# Mean nearest-neighbour distance and surface energy of films that contain zirconium from calculation

The table lists 8 films that contain zirconium with their mean nearest-neighbour distance and surface energy, calculated with PET-OMAD-S in UPET.

```
crystal         crystal structure    film  mean nearest-neighbour distance (Å)  surface energy (J/m²)
ScZrGa2(110)                 Pmmm   7.2 Å                                 2.82                   1.40
ZrTiNbN3(010)                Imm2   6.6 Å                                 2.12                   1.22
ZrNb2(010)                   Fmmm   4.9 Å                                 2.77                   1.76
ZrSiTe(100)                P4/nmm  14.9 Å                                 2.74                   1.48
Zr3C2(0001)                  R-3c   8.0 Å                                 2.24                   0.67
BaZrS3(100)                  Pnma  14.2 Å                                 2.58                   0.56
Ca2ZrSnS6(010)             P2_1/c  10.5 Å                                 2.51                   0.58
Zr3Cu2Rh(100)                Cmmm   4.5 Å                                 2.62                   1.40
```

Of all entries, ZrNb2(010) has the highest surface energy (1.76 J/m²) and BaZrS3(100) has the lowest (0.56 J/m²). Comparing any two crystals, the one with the larger mean nearest-neighbour distance usually has the higher surface energy too. BaZrS3(100) and ZrTiNbN3(010) go against this tendency: BaZrS3(100) has the larger mean nearest-neighbour distance (2.58 Å against 2.12 Å), yet its surface energy, 0.56 J/m², is lower than that of ZrTiNbN3(010), 1.22 J/m².